The table below lists the density of states near the Fermi level and Fermi velocity of 7 crystals of space group P3m1, all calculated with PW91 in FLEUR MaX-R8.1. We start from structures that had already been relaxed with PBE.

| crystal | DOS within 0.2 eV of the Fermi level (states/eV per atom) | mean Fermi velocity (×10⁵ m/s) |
|---|---|---|
| HfTiCN | 0.39 | 4.054 |
| TaSiC2 | 0.50 | 3.222 |
| TaNbCN | 0.52 | 3.662 |
| GeSnPbC | 0.55 | 6.083 |
| PdPtBiSb | 0.55 | 7.021 |
| TaWN | 0.61 | 6.010 |
| InCo2Cu | 0.84 | 2.898 |

The density of states near the Fermi level ranges from 0.39 states/eV per atom for HfTiCN up to 0.84 states/eV per atom for InCo2Cu. Sorting the crystals by density of states near the Fermi level leaves the Fermi velocity scattered, so within this table the two are not clearly related. Averaging the density of states near the Fermi level over the 4 crystals that contain carbon gives 0.49 states/eV per atom, compared with 0.67 states/eV per atom for the rest.